The table below lists the surface energy, density of states near the Fermi level and work function of 7 films that contain silicon, all calculated with PBE in CP2K 2026.2.

```
crystal          crystal structure    film  surface energy (J/m²)  DOS within 0.2 eV of the Fermi level (states/eV per atom)  work function (eV)
TiSi(001)                     Pnma   9.9 Å                    2.4                                                       0.86               3.989
Ta6SiC5(100)                  C2/m  14.6 Å                    3.3                                                       0.40               4.100
Ti2Ni2SiGe(100)             Pmn2_1   3.7 Å                    2.0                                                       0.88               4.242
W2MoSi6(100)                  Fmmm   9.1 Å                    2.3                                                       0.51               4.396
CoRuSi2(100)                  P2_1   9.2 Å                    2.4                                                       0.50               4.481
W3MoSi8(010)                  Immm  11.8 Å                    2.5                                                       0.48               4.531
TiPtSi2(010)                Pmc2_1  19.9 Å                    1.5                                                       0.56               4.782
```

Of the crystals listed, Ti2Ni2SiGe(100) has the highest density of states near the Fermi level (0.88 states/eV per atom) and Ta6SiC5(100) the lowest (0.40 states/eV per atom). As a general trend, a crystal with a higher surface energy tends to have a lower density of states near the Fermi level.

Compare TiSi(001) with W2MoSi6(100). The surface energy is 2.4 J/m² for TiSi(001) and 2.3 J/m² for W2MoSi6(100), so TiSi(001) has the higher surface energy, but its density of states near the Fermi level is higher: 0.86 states/eV per atom against 0.51 states/eV per atom. Averaged over the 3 crystals that contain titanium, the density of states near the Fermi level is 0.77 states/eV per atom. For the remaining crystals it is 0.47 states/eV per atom.